Below you will find 6 crystals of space group R32 that contain oxygen, together with their density of states near the Fermi level, maximum atomic spin moment and degree of spin polarisation near the Fermi level. These numbers were calculated using SIESTA and PBEsol. It is worth remembering that not all of these crystals need to be makeable, and calculations of this kind cannot tell us which are. Some exist only on paper.

| crystal | DOS within 0.2 eV of the Fermi level (states/eV per atom) | max. spin moment of an atom (μB) | degree of spin polarisation (%) |
|---|---|---|---|
| LaRu2BiO6 | 0.655 | 0.63 | 36 |
| BaFe2SnO6 | 0.417 | 2.78 | 46 |
| SrTiFe2O6 | 0.471 | 2.62 | 60 |
| LaFe2BiO6 | 0.521 | 2.76 | 62 |
| LaLuFe2O6 | 0.509 | 2.66 | 75 |
| LaV2BiO6 | 0.627 | 1.63 | 92 |

There is a tendency here: the larger the maximum atomic spin moment, the lower the density of states near the Fermi level. It does not hold for every pair. Compare LaFe2BiO6 with SrTiFe2O6. Although LaFe2BiO6 has the larger maximum atomic spin moment of the two (2.76 μB and 2.62 μB), its density of states near the Fermi level of 0.521 states/eV per atom is higher than the 0.471 states/eV per atom of SrTiFe2O6. BaFe2SnO6 and LaFe2BiO6 have nearly the same maximum atomic spin moment (2.78 μB and 2.76 μB), but their density of states near the Fermi level differs clearly: 0.417 states/eV per atom against 0.521 states/eV per atom. Of the crystals in the table, BaFe2SnO6 has the largest maximum atomic spin moment, at 2.78 μB, and LaRu2BiO6 has the smallest, at 0.63 μB. The 3 crystals that contain bismuth have a mean maximum atomic spin moment of 1.67 μB, while the rest have a mean of 2.69 μB.